The table gives the mean nearest-neighbour distance, formation energy, minimum direct gap and density calculated for 16 crystals that contain lead. The calculations were performed with VASP at the rev-vdW-DF2 level.

| crystal | structure | mean nearest-neighbour distance (Å) | formation energy (eV/atom) | minimum direct gap (eV) | density (g/cm³) |
|---|---|---|---|---|---|
| PbBi2Te4 | R-3m | 3.154 | -0.2746 | 0.438 | 7.75 |
| Sn2Pb2Se3S | Pm | 2.836 | -0.5275 | 0.830 | 6.85 |
| MgPbSe2 | Cm | 2.682 | -0.7346 | 0.982 | 6.01 |
| Ge3PbSe3S | Pm | 2.563 | -0.3378 | 0.810 | 5.98 |
| PbO | zinc blende | 2.433 | -1.0232 | 0.621 | 8.35 |
| AgPb4ClO4 | P4/n | 2.296 | -1.1152 | 2.486 | 8.02 |
| Pb2O3 | Cmcm | 2.265 | -1.1272 | 1.019 | 9.94 |
| Sn5PbO6 | P4mm | 2.249 | -1.4147 | 1.520 | 6.76 |
| ZnPb2O3 | P4/nmm | 2.234 | -1.2204 | 1.147 | 7.72 |
| MgPb3O4 | I4mm | 2.135 | -1.5208 | 2.235 | 7.57 |
| Pb3TeO6 | Cmcm | 2.077 | -1.1180 | 0.952 | 6.81 |
| TaInPb2O6 | Pmm2 | 2.064 | -2.0093 | 2.712 | 9.24 |
| SiPbS2F2 | Pmn2_1 | 2.035 | -1.5042 | 2.178 | 4.54 |
| GePbO2 | Pc | 2.004 | -1.3384 | 2.342 | 7.29 |
| InPb2PO6 | Pmm2 | 1.919 | -1.6559 | 1.259 | 7.95 |
| Pb3SO6 | Cmcm | 1.893 | -1.4447 | 2.673 | 6.88 |

The highest formation energy in the table is found for PbBi2Te4 (-0.2746 eV/atom), and the lowest for TaInPb2O6 (-2.0093 eV/atom). Crystals with a larger mean nearest-neighbour distance tend to have a higher formation energy as well.

Contrary to this tendency, MgPb3O4 has a larger mean nearest-neighbour distance than GePbO2 (2.135 Å against 2.004 Å), while its formation energy is lower (-1.5208 eV/atom against -1.3384 eV/atom). A further exception is found for TaInPb2O6 and Pb3SO6. Although the mean nearest-neighbour distance of TaInPb2O6 is larger (2.064 Å against 1.893 Å), its formation energy is lower (-2.0093 eV/atom against -1.4447 eV/atom). Nearly the same mean nearest-neighbour distance is calculated for Pb3TeO6 (2.077 Å) and TaInPb2O6 (2.064 Å), while the values of the formation energy, -1.1180 eV/atom and -2.0093 eV/atom, are clearly different. For the 3 crystals that contain selenium, the formation energy averages -0.5333 eV/atom, against -1.2897 eV/atom for all other entries.